## Table of substitution energy and distance to the site's neighbours for platinum-doped crystals

I calculated the substitution energy and distance to the site's neighbours of 11 platinum-doped crystals with PET-MAD-S 1.6, using UPET 0.3.1, and put the results in the table below.

```
crystal,crystal structure,defect,substitution energy (eV),mean distance to neighbours (Å)
Ta2Al5Ag,P4/mmm,"Pt-doped, cell of 32 atoms",-1.53,2.94
Au,hcp,"Pt-doped, cell of 36 atoms",0.10,2.91
AuPd,R-3m,"Pt-doped, +0.8% biaxial strain in the (0001) plane, cell of 32 atoms",0.23,2.84
PdSb,NiAs type,"Pt-doped, cell of 32 atoms",0.02,2.78
Ir3Mo,P6_3/mmc,"Pt-doped, cell of 24 atoms",0.23,2.75
Pd2Si,I4/mmm,"Pt-doped, +1.5% biaxial strain in the (001) plane, cell of 24 atoms",-0.25,2.69
Ta2Si,I4/mcm,"Pt-doped, cell of 24 atoms",0.60,2.66
Cu3Pd,Cu3Au type,"Pt-doped, cell of 32 atoms",-0.18,2.60
MoP2,Cmc2_1,"Pt-doped, cell of 36 atoms",1.86,2.57
GaSb,zinc blende,"Pt-doped, cell of 32 atoms",0.71,2.56
IrO2,rutile,"Pt-doped, cell of 24 atoms",1.17,2.00
```

Crystals with a larger distance to the site's neighbours mostly have a lower substitution energy, though not in every case. It doesn't hold for every pair. For Pt-doped AuPd I get a distance to the site's neighbours of 2.84 Å and a substitution energy of 0.23 eV, for Pt-doped Cu3Pd a distance to the site's neighbours of 2.60 Å and a substitution energy of -0.18 eV, so Pt-doped AuPd has the larger distance to the site's neighbours but its substitution energy is higher. Of all the entries, Pt-doped Ta2Al5Ag comes out with the largest distance to the site's neighbours (2.94 Å), while the smallest distance to the site's neighbours belongs to Pt-doped IrO2 (2.00 Å). Each defect is neutral, and its energy assumes atoms are exchanged with the pure elements.